This table covers 9 crystals that contain molybdenum. It gives their formation energy and mean nearest-neighbour distance, calculated with rev-vdW-DF2. The program was VASP.

```json
[
  {"crystal": "MoCl2O2", "structure": "Pmc2_1", "formation energy (eV/atom)": -1.6176, "mean nearest-neighbour distance (Å)": 1.9639},
  {"crystal": "NbMoS4", "structure": "P-6m2", "formation energy (eV/atom)": -1.1113, "mean nearest-neighbour distance (Å)": 2.4427},
  {"crystal": "Nb3MoSe6S2", "structure": "P3m1", "formation energy (eV/atom)": -0.8907, "mean nearest-neighbour distance (Å)": 2.5480},
  {"crystal": "ZrMo2SnS8", "structure": "P2", "formation energy (eV/atom)": -0.8351, "mean nearest-neighbour distance (Å)": 2.4413},
  {"crystal": "Nb2WMoSe8", "structure": "Imm2", "formation energy (eV/atom)": -0.7341, "mean nearest-neighbour distance (Å)": 2.5734},
  {"crystal": "WMoTeSe3", "structure": "P-3m1", "formation energy (eV/atom)": -0.4691, "mean nearest-neighbour distance (Å)": 2.5791},
  {"crystal": "Mo2Sn2Se3S5", "structure": "Cm", "formation energy (eV/atom)": -0.4594, "mean nearest-neighbour distance (Å)": 2.4741},
  {"crystal": "V2Mo2Te5Se3", "structure": "P3m1", "formation energy (eV/atom)": -0.4120, "mean nearest-neighbour distance (Å)": 2.6363},
  {"crystal": "WMo3Te8", "structure": "P-6m2", "formation energy (eV/atom)": -0.2054, "mean nearest-neighbour distance (Å)": 2.7327}
]
```

Of all entries, WMo3Te8 has the highest formation energy: -0.2054 eV/atom. At the other end is MoCl2O2, with -1.6176 eV/atom. There is a positive tendency. Where the formation energy is higher, the mean nearest-neighbour distance is mostly larger too. An exception: Mo2Sn2Se3S5 has a higher formation energy than Nb2WMoSe8 (-0.4594 eV/atom against -0.7341 eV/atom). Its mean nearest-neighbour distance is smaller all the same (2.4741 Å against 2.5734 Å). Of the crystals listed, 3 contain tellurium. Mean formation energy: -0.3622 eV/atom. Mean for the remainder: -0.9414 eV/atom.